The table lists the density and volume per atom of 14 crystals of three elements, calculated with PBE in the unnamed plane-wave code. The column for mean atomic mass is derived from the formula of each crystal and involves no calculation.

\begin{tabular}{lrrrr}
\hline
crystal & structure & density (g/cm³) & volume per atom (Å³) & mean atomic mass (u) \\
\hline
Al3BSb2 & P-3m1 & 4.868 & 19.06 & 56 \\
Nb2SnSe & P-4m2 & 5.482 & 29.04 & 96 \\
Mg2GeN3 & P-3m1 & 4.491 & 10.06 & 27 \\
BeCd2S2 & P4/mmm & 5.098 & 19.41 & 60 \\
Sn4SeS3 & P4/mmm & 5.242 & 25.74 & 81 \\
ZnGe2N2 & P-6m2 & 5.661 & 14.00 & 48 \\
Ti2SeS & Pmn2\_1 & 5.233 & 16.40 & 52 \\
Sc4BSb3 & P6\_3/mmc & 5.045 & 22.87 & 69 \\
Mg2GeN3 & Imm2 & 3.605 & 12.54 & 27 \\
NbGa2N2 & P4/mmm & 4.479 & 19.31 & 52 \\
LiGeN & P4/mmm & 4.137 & 12.52 & 31 \\
Be3CdF & P4/mmm & 3.797 & 13.86 & 32 \\
PtSn2Te3 & P4/mmm & 7.014 & 32.17 & 136 \\
ScBiTe3 & P4/mmm & 5.229 & 40.44 & 127 \\
\hline
\end{tabular}

The density mostly increases along with the mean atomic mass, with some exceptions. The tendency does not hold for Sc4BSb3 and ZnGe2N2. Although Sc4BSb3 has a higher mean atomic mass (69 u against 48 u), its density is lower (5.045 g/cm³ against 5.661 g/cm³). With a volume per atom of 22.87 Å³, the atoms of Sc4BSb3 occupy more space than those of ZnGe2N2, which need 14.00 Å³. This outweighs their larger mass and makes Sc4BSb3 the less dense crystal. The tendency also fails for Be3CdF relative to Mg2GeN3 (P-3m1). The mean atomic mass of Be3CdF is higher (32 u compared with 27 u), whereas its density is lower, with 3.797 g/cm³ compared with 4.491 g/cm³. Be3CdF is less dense than Mg2GeN3 (P-3m1) although its atoms are heavier. The reason is the volume per atom, which is 13.86 Å³ for Be3CdF against 10.06 Å³ for Mg2GeN3 (P-3m1). The 3 crystals that contain tin have a mean density of 5.913 g/cm³, against 4.695 g/cm³ for the others.